### Calculated band gap and density of crystals that contain hafnium

The table lists the band gap and density of 12 crystals that contain hafnium. All values were calculated with PBE+D3(BJ) in the unnamed code.

| crystal | structure | band gap (eV) | density (g/cm³) |
|---|---|---|---|
| HfCl4 | P2/c | 3.964 | 3.8 |
| ZrHf4Ti3S16 | P-3m1 | 0.199 | 5.0 |
| ZrHfS4 | C2/m | 0.726 | 5.1 |
| HfVS4 | P2/m | 0.000 | 5.3 |
| Hf3Sn3Te5SeS6 | P31m | 0.000 | 6.4 |
| ZrHf2WSe3S5 | Pm | 0.000 | 6.7 |
| BaSrZrHfO6 | Pmmm | 3.468 | 6.8 |
| HfIn2CdO4 | P-3m1 | 0.000 | 6.9 |
| ZrHf2Se6 | C2/m | 0.171 | 7.0 |
| HfBrN | Pmmn | 2.110 | 7.1 |
| Hf2Se3S | P-3m1 | 0.338 | 7.3 |
| HfSe2 | CdI2 type | 0.266 | 7.7 |

Sorted by density, the table starts with HfCl4 at 3.8 g/cm³. It ends with HfSe2 at 7.7 g/cm³. The band gap and the density show no clear relation in this table. The 5 crystals that contain selenium have a mean density of 7.0 g/cm³. The others have a mean of 5.7 g/cm³.